## Distance to the site's neighbours and density of states near the Fermi level of lithium-doped crystals

Table 1 lists the distance to the site's neighbours and density of states near the Fermi level of 12 lithium-doped crystals, calculated at the PBEsol level with VASP.

```
crystal    crystal structure                      defect  mean distance to neighbours (Å)  DOS within 0.4 eV of the Fermi level (states/eV per atom)
Al4CuRh                 I422  Li-doped, cell of 24 atoms                           2.5768                                                       0.41
Mg4AlSb                 R-3m  Li-doped, cell of 24 atoms                           3.0726                                                       0.24
In4CuAg                 I422  Li-doped, cell of 24 atoms                           2.7961                                                       0.37
Cu3Se2               P-42_1m  Li-doped, cell of 30 atoms                           2.5477                                                       0.55
TiAl4Cu                 Cmmm  Li-doped, cell of 24 atoms                           2.6396                                                       0.50
MgHfB4                  Pmmm  Li-doped, cell of 24 atoms                           2.4776                                                       0.23
Mg2Sc               P6_3/mmc  Li-doped, cell of 24 atoms                           3.1940                                                       1.06
Cs4Au7Sn2               R-3m  Li-doped, cell of 26 atoms                           2.7456                                                       0.26
Mg3InAg4                R-3m  Li-doped, cell of 32 atoms                           3.0377                                                       0.26
PtTe               NiAs type  Li-doped, cell of 32 atoms                           2.8235                                                       0.52
Zn3Ga2Ag3               Amm2  Li-doped, cell of 32 atoms                           2.7826                                                       0.26
Al2CuPt2                P3m1  Li-doped, cell of 30 atoms                           2.5990                                                       0.40
```

Comparing the density of states near the Fermi level with the distance to the site's neighbours across the table reveals no clear trend. The 4 crystals that contain magnesium have a mean distance to the site's neighbours of 2.9455 Å, compared with 2.6889 Å for the rest.